## Young's modulus and minimum optical phonon frequency for a set of crystals that contain molybdenum

The table below lists the Young's modulus and minimum optical phonon frequency of 9 crystals that contain molybdenum, all calculated with MACE-MPA-0 in MACE 0.3.16.

| crystal | structure | Young's modulus (GPa) | min. optical phonon at Γ (cm⁻¹) |
|---|---|---|---|
| Ag4Mo | I4/m | 96.85 | 102.08 |
| TiRuMo2N4 | P3m1 | 383.14 | 84.66 |
| ZrRuMo4N6 | P3m1 | 358.89 | 60.98 |
| Cu2ReMoO6 | R-3 | 128.03 | 88.72 |
| WMo | Cmmm | 351.79 | 155.77 |
| Sr3HfMoO7 | I4mm | 161.98 | 31.83 |
| TiAl2Mo3C2 | P3m1 | 257.66 | 76.21 |
| Ti3MoSi2 | Fmm2 | 239.67 | 104.63 |
| TiTaMo2 | Cmm2 | 180.38 | 76.97 |

If the crystals are sorted by minimum optical phonon frequency, their Young's modulus shows no clear pattern. Of the crystals listed, WMo has the highest minimum optical phonon frequency, 155.77 cm⁻¹, and Sr3HfMoO7 the lowest, 31.83 cm⁻¹.